## Electron affinity, ionisation energy and minimum direct gap of films that contain tellurium: calculated values

The values in the table are the electron affinity, ionisation energy and minimum direct gap of 9 films that contain tellurium, each calculated with r2SCAN+D3(BJ) in VASP 6.6.1. The atomic positions and cells came from an earlier relaxation with PBE.

```
crystal            crystal structure                    film  electron affinity (eV)  ionisation energy (eV)  minimum direct gap (eV)
Bi2Sb2Te3Se3(010)                 Cm                   8.4 Å                     4.1                    5.41                    1.427
AgInTe2(100)                 P-42_1m                  14.7 Å                     4.2                    5.35                    1.122
Ag2Te(001)                    P2_1/c                   7.7 Å                     3.9                    4.63                    0.808
Al2TeC(11-20)                    R3m                  11.0 Å                     3.9                    4.73                    0.918
TeO2(001)                 P2_12_12_1                  17.6 Å                     3.9                    7.23                    3.367
CdHgTeSe(11-20)                    –  9 Å, Te at the surface                     4.2                    5.63                    1.464
MgTe(10-10)                 wurtzite                  16.0 Å                     3.1                    6.11                    2.977
BiSb3Te5Se(010)                   Cm                   6.4 Å                     4.7                    4.95                    0.322
Li2Te(311)              antifluorite                  11.8 Å                     2.2                    4.83                    2.741
```

- Where the ionisation energy was higher, the minimum direct gap was usually larger too.
- The tendency did not hold for Bi2Sb2Te3Se3(010) and Li2Te(311). Although Bi2Sb2Te3Se3(010) had the higher ionisation energy, 5.41 eV against 4.83 eV, its minimum direct gap was smaller (1.427 eV against 2.741 eV).
- A similar departure appeared when BiSb3Te5Se(010) was set beside Al2TeC(11-20). Although the ionisation energy of BiSb3Te5Se(010) was higher, at 4.95 eV to 4.73 eV, its minimum direct gap was smaller, at 0.322 eV against 0.918 eV.
- At one end of the range was TeO2(001), with an ionisation energy of 7.23 eV. At the other was Ag2Te(001), with 4.63 eV.